**Comparing crystals that contain selenium by density of states near the Fermi level and degree of spin polarisation near the Fermi level**

Below are 10 crystals that contain selenium with their density of states near the Fermi level and degree of spin polarisation near the Fermi level, as calculated in VASP 6.6.1 with r2SCAN. These calculations start from structures that had already been relaxed with PBE+D3(BJ).

```
crystal    structure  DOS within 0.2 eV of the Fermi level (states/eV per atom)  degree of spin polarisation (%)
Re2TeSe3        P3m1                                                       0.63                               33
V2SeS3          P3m1                                                       0.17                               39
TiPSe3           R-3                                                       0.30                               12
TaReTeSe3       P3m1                                                       0.46                                3
VSe2       CdI2 type                                                       0.43                               51
VReTeSe3        P3m1                                                       0.47                               18
VTeSe            R3m                                                       0.18                               13
ZrVTe2Se2         Pm                                                       0.37                               53
HfVPtSe6        P3m1                                                       0.29                               71
ReWTeSe3        P3m1                                                       0.34                               76
```

Sorting by degree of spin polarisation near the Fermi level does not bring the density of states near the Fermi level into any recognisable order.